This table holds calculated values for 11 crystals of four elements. It gives their densities of states near the Fermi level. rSCAN in GPAW 26.7.0 was used. Before these calculations, the structures were relaxed with PBE. Mean atomic mass is fixed by the formula. It is not an output of the calculations.

| crystal | structure | DOS within 0.2 eV of the Fermi level (states/eV per atom) | mean atomic mass (u) |
|---|---|---|---|
| AlInSbP | P3m1 | 0.037 | 73.6 |
| PdPtSiGe | Pmn2_1 | 0.228 | 100.6 |
| Ba2HfReO6 | P4/mmm | 0.262 | 73.5 |
| HfTaSi2Ge2 | C2 | 0.271 | 93.5 |
| AlNiPtAs | Pmn2_1 | 0.296 | 88.9 |
| ZrHfSi2Ge2 | C2 | 0.306 | 78.5 |
| Cu2GeAsP | P4mm | 0.319 | 61.1 |
| Ga2Fe3Co3C | P4mm | 0.539 | 55.1 |
| Ti3NbSi2Ge2 | Pmmm | 0.540 | 54.7 |
| Ti3VSi2Ge2 | Pmmm | 0.594 | 49.5 |
| Cr4AlGaC2 | P-6m2 | 0.755 | 41.1 |

The density of states near the Fermi level is highest for Cr4AlGaC2 (0.755 states/eV per atom) and lowest for AlInSbP (0.037 states/eV per atom). Crystals with a higher density of states near the Fermi level mostly have a lower mean atomic mass. One exception is HfTaSi2Ge2. It has a higher density of states near the Fermi level than AlInSbP (0.271 states/eV per atom against 0.037 states/eV per atom), but a higher mean atomic mass (93.5 u against 73.6 u).

Calculations like these cannot tell whether every crystal here can be made. Some are known only on paper.